# Crystals that contain copper: calculated transverse speed of sound, mean nearest-neighbour distance, bulk modulus and shear modulus

For 6 crystals that contain copper, the transverse speed of sound, mean nearest-neighbour distance, bulk modulus and shear modulus were calculated with PBEsol, using SIESTA, and are summarised in the table.

| crystal | structure | transverse speed of sound (km/s) | mean nearest-neighbour distance (Å) | bulk modulus (GPa) | shear modulus (GPa) |
|---|---|---|---|---|---|
| Cu3IO | Pm-3m | 1.1 | 2.2612 | 105 | 8.4 |
| GaTlCu2S4 | I-42m | 2.2 | 2.3254 | 74 | 25.6 |
| ZnInCdCuS4 | I-4 | 2.3 | 2.3548 | 69 | 24.0 |
| CdCu5 | P6/mmm | 2.5 | 2.4745 | 137 | 56.6 |
| LiCuPd | Imma | 2.7 | 2.5855 | 102 | 49.2 |
| Al2Cu | I4/mmm | 2.5 | 2.6118 | 109 | 28.1 |

Values of the mean nearest-neighbour distance range from 2.2612 Å for Cu3IO to 2.6118 Å for Al2Cu. A higher transverse speed of sound mostly goes with a larger mean nearest-neighbour distance. An exception is seen for LiCuPd and Al2Cu: LiCuPd has the higher transverse speed of sound of the two (2.7 km/s against 2.5 km/s), yet its mean nearest-neighbour distance is smaller (2.5855 Å against 2.6118 Å).